Data for crystals that contain scandium: calculated electronic permittivity and formation energy

This table collects calculated electronic permittivity and formation energy for 14 crystals that contain scandium. The method throughout is r2SCAN, and the program is the unnamed code.

```json
[
  {"crystal": "YSc3AlN5", "structure": "R3m", "electronic relative permittivity": 9.0, "formation energy (eV/atom)": -1.89},
  {"crystal": "Y2Sc2Ga2InN7", "structure": "Imm2", "electronic relative permittivity": 8.6, "formation energy (eV/atom)": -1.14},
  {"crystal": "Sc3Ga2InN6", "structure": "Cm", "electronic relative permittivity": 8.4, "formation energy (eV/atom)": -1.09},
  {"crystal": "ScAlN2", "structure": "R-3m", "electronic relative permittivity": 7.1, "formation energy (eV/atom)": -1.73},
  {"crystal": "Sc2CuAgS4", "structure": "I-42m", "electronic relative permittivity": 6.8, "formation energy (eV/atom)": -1.34},
  {"crystal": "Sc2GaN3", "structure": "Cmc2_1", "electronic relative permittivity": 6.5, "formation energy (eV/atom)": -1.48},
  {"crystal": "Y2ScGaN4", "structure": "Pm", "electronic relative permittivity": 6.3, "formation energy (eV/atom)": -1.41},
  {"crystal": "Y2ScCu2AgO6", "structure": "C2", "electronic relative permittivity": 4.9, "formation energy (eV/atom)": -2.54},
  {"crystal": "ScTaO4", "structure": "Cmc2_1", "electronic relative permittivity": 4.5, "formation energy (eV/atom)": -3.34},
  {"crystal": "ScGaO3", "structure": "R-3c", "electronic relative permittivity": 4.5, "formation energy (eV/atom)": -2.84},
  {"crystal": "LuYSc2O6", "structure": "Imm2", "electronic relative permittivity": 4.3, "formation energy (eV/atom)": -3.77},
  {"crystal": "Sc2O3", "structure": "C2/m", "electronic relative permittivity": 4.3, "formation energy (eV/atom)": -3.79},
  {"crystal": "ScGaO3", "structure": "R3c", "electronic relative permittivity": 4.3, "formation energy (eV/atom)": -2.92},
  {"crystal": "LiScO2", "structure": "P6_3/mmc", "electronic relative permittivity": 3.5, "formation energy (eV/atom)": -3.08}
]
```

As a rule, crystals with a higher formation energy also have a higher electronic permittivity, though the tendency is not strict. Compare Sc2CuAgS4 with YSc3AlN5: the formation energy of Sc2CuAgS4 is higher (-1.34 eV/atom against -1.89 eV/atom), while its electronic permittivity is lower (6.8 against 9.0). This runs against the tendency. Comparing Y2ScGaN4 with ScAlN2 gives one more exception: Y2ScGaN4 has a higher formation energy, -1.41 eV/atom against -1.73 eV/atom, yet a lower electronic permittivity, 6.3 against 7.1. The highest formation energy in the table belongs to Sc3Ga2InN6 (-1.09 eV/atom). The lowest formation energy belongs to Sc2O3 (-3.79 eV/atom).